# Crystals of space group P6_3mc that contain sulfur: calculated band gap and lattice parameter a

This table collects calculated band gap and lattice parameter a for 10 crystals of space group P6_3mc that contain sulfur, obtained with PBE in GPAW. Band gaps calculated with PBE are usually smaller than measured ones.

| crystal | band gap (eV) | a (Å) |
|---|---|---|
| Zn2SeS | 1.376 | 3.944 |
| ZnS | 2.044 | 3.847 |
| PbS | 0.528 | 4.141 |
| MnZn4S5 | 0.474 | 3.866 |
| Zn3Se2S | 1.316 | 3.976 |
| HgS | 0.000 | 4.248 |
| ZnHgS2 | 0.425 | 4.025 |
| Hg2SeS | 0.000 | 4.338 |
| Cd2SeS | 0.663 | 4.278 |
| ZnPbSeS | 0.723 | 3.973 |

- Most crystals with a larger lattice parameter a show a smaller band gap.
- An exception appears when Zn3Se2S is compared with MnZn4S5. With a lattice parameter a of 3.976 Å against 3.866 Å, Zn3Se2S has the larger lattice parameter a, while its band gap (1.316 eV) is larger than that of MnZn4S5 (0.474 eV).
- Another exception concerns Cd2SeS and ZnHgS2. The lattice parameter a of Cd2SeS is larger (4.278 Å against 4.025 Å), but its band gap is larger (0.663 eV against 0.425 eV for ZnHgS2).
- A similar lattice parameter a does not imply a similar band gap: ZnS and MnZn4S5 have lattice parameters a of 3.847 Å and 3.866 Å but band gaps of 2.044 eV and 0.474 eV.